**Crystals of space group R-3m and their computed bulk modulus, density, longitudinal speed of sound and transverse speed of sound**

Here we have 18 crystals of space group R-3m. Their bulk modulus, density, longitudinal speed of sound and transverse speed of sound were computed with PBEsol, using VASP.

```
crystal    bulk modulus (GPa)  density (g/cm³)  longitudinal speed of sound (km/s)  transverse speed of sound (km/s)
NbMo2B6                   308             7.32                                8.53                             4.797
Ta2MoB6                   317            10.80                                7.29                             4.226
NaLaS2                     42             3.79                                4.44                             2.556
ZrTi2B6                   257             5.15                               10.73                             7.001
BaCdF4                     79             5.55                                4.22                             1.627
GaInCu2O4                 145             6.34                                5.66                             2.614
Cu3AuO2                   126             8.46                                3.97                             0.784
SrSn2As2                   48             5.81                                3.92                             2.325
K4CdP2                     18             2.23                                3.63                             1.979
SiC                       199             3.05                               11.65                             7.266
Al4InN5                   242             5.32                                9.49                             5.785
CsBiS2                     41             5.68                                3.55                             2.002
CaPbSe2                    53             6.20                                3.87                             2.203
Y2ScInN4                  181             6.26                                7.21                             4.167
CdPb3Se4                   58             8.13                                3.33                             1.723
LuHf2B6                   240            10.95                                7.14                             4.674
Cs2HgS2O6                  36             5.33                                3.00                             1.300
BaHgO2                     52             6.45                                3.22                             1.331
```

- For the transverse speed of sound, the extremes are SiC (7.266 km/s) and Cu3AuO2 (0.784 km/s).
- On the whole, the longitudinal speed of sound follows the transverse speed of sound: a crystal with a higher transverse speed of sound usually has a higher longitudinal speed of sound.
- The tendency does not hold for CsBiS2 compared with Cu3AuO2. Although the transverse speed of sound of CsBiS2 is higher, at 2.002 km/s against 0.784 km/s, its longitudinal speed of sound of 3.55 km/s is lower than the 3.97 km/s of Cu3AuO2.
- The same thing happens with CaPbSe2 and BaCdF4. Here CaPbSe2 has the higher transverse speed of sound, 2.203 km/s against 1.627 km/s, yet its longitudinal speed of sound is lower: 3.87 km/s for CaPbSe2 and 4.22 km/s for BaCdF4.
- If we split the table, the 4 crystals that contain boron average 5.175 km/s in transverse speed of sound, the remaining ones 2.690 km/s.